# Calculated elastic constant C13, minimum optical phonon frequency and mean nearest-neighbour distance of crystals of space group R3m

We calculated the elastic constant C13, minimum optical phonon frequency and mean nearest-neighbour distance of 10 crystals of space group R3m at the PET-OMAD-S level with UPET. The values are listed in the table below.

```
crystal    C13 (GPa)  min. optical phonon at Γ (cm⁻¹)  mean nearest-neighbour distance (Å)
HgSnTeS          9.8                             10.9                                2.714
ZrSi4C5         77.9                             45.2                                1.918
ZrHf3Mo8       148.5                             78.0                                2.802
ZnGeSeC         50.9                             72.3                                2.116
Si5GeC4         15.3                             24.4                                1.937
Ga3InSb4        24.4                             29.4                                2.665
GaSbAsP         18.2                             49.7                                2.468
ScVNO          134.6                            244.2                                2.088
Ge3Pb           31.4                             23.6                                2.533
Zn3Al2Pt3       81.5                             33.7                                2.490
```

There is a broad tendency for the minimum optical phonon frequency to increase with the elastic constant C13: entries with a higher elastic constant C13 mostly show a higher minimum optical phonon frequency. The trend does not hold for Ge3Pb and GaSbAsP. The elastic constant C13 is higher for Ge3Pb (31.4 GPa) than for GaSbAsP (18.2 GPa), but the minimum optical phonon frequency of Ge3Pb, 23.6 cm⁻¹, is lower than the 49.7 cm⁻¹ of GaSbAsP. The elastic constant C13 ranges from 9.8 GPa for HgSnTeS to 148.5 GPa for ZrHf3Mo8.